# Crystals that contain selenium compared by density and transverse speed of sound

The density and transverse speed of sound of 8 crystals that contain selenium were calculated with LAMMPS at the Stillinger-Weber level and are collected in the table. Some of these crystals exist only on paper, and calculations of this sort do not show which of them can be made.

| crystal | structure | density (g/cm³) | transverse speed of sound (km/s) |
|---|---|---|---|
| Hg5Te3Se2 | Cm | 8.17 | 1.4 |
| Hg6Te4SeS | C222 | 8.10 | 1.4 |
| CdHgTeSe | I-4m2 | 7.01 | 1.7 |
| Cd2Hg2TeSeS2 | Amm2 | 6.72 | 1.9 |
| Cd3Te2Se | Imm2 | 5.85 | 2.0 |
| Cd6Te4SeS | P3 | 5.74 | 2.0 |
| Zn2TeSe | Pmn2_1 | 5.47 | 2.4 |
| Zn4HgSe2S3 | R3m | 5.42 | 2.3 |

At the top end, Hg5Te3Se2 reaches a density of 8.17 g/cm³, and at the bottom end Zn4HgSe2S3 has 5.42 g/cm³. In most cases a crystal with a higher transverse speed of sound has a lower density. The tendency does not hold for Zn2TeSe against Zn4HgSe2S3: the transverse speed of sound is higher for Zn2TeSe (2.4 km/s against 2.3 km/s), whereas its density is higher (5.47 g/cm³ against 5.42 g/cm³). Of the crystals listed, 5 contain mercury. Their mean density is 7.08 g/cm³, compared with 5.69 g/cm³ for the rest.